The numbers below are calculated, not measured. They give density, band gap and mean nearest-neighbour distance for 8 crystals of space group P-4m2 that contain nitrogen, from optB88-vdW runs in CP2K 2026.2. The mean atomic mass only depends on the formula. It isn't one of the calculated values.

```
crystal  mean atomic mass (u)  density (g/cm³)  band gap (eV)  mean nearest-neighbour distance (Å)
Ga2PN                      46              4.7            0.0                               2.1345
In2AsN                     80              5.9            0.0                               2.3703
InBN2                      38              6.2            0.7                               1.7977
YGaN2                      47              5.2            0.4                               2.0967
InAlN2                     42              5.4            1.0                               1.9886
Pt2BrN                    121             11.7            0.0                               2.2045
Pt2NCl                    110             11.5            0.0                               2.1620
AlBN2                      16              3.3            3.3                               1.7033
```

Of all these crystals, Pt2BrN has the highest density and AlBN2 the lowest. The values are 11.7 g/cm³ and 3.3 g/cm³. Crystals with a higher mean atomic mass mostly have a higher density as well. It's a tendency, not a rule. InBN2 and YGaN2 are a counterexample. With 47 u against 38 u, YGaN2 has the higher mean atomic mass. But its density is lower: 5.2 g/cm³, against 6.2 g/cm³ for InBN2. The atoms of YGaN2 are heavier, but YGaN2 is still less dense than InBN2. Each atom takes more room, 15.037 Å³ against 10.292 Å³. That explains it.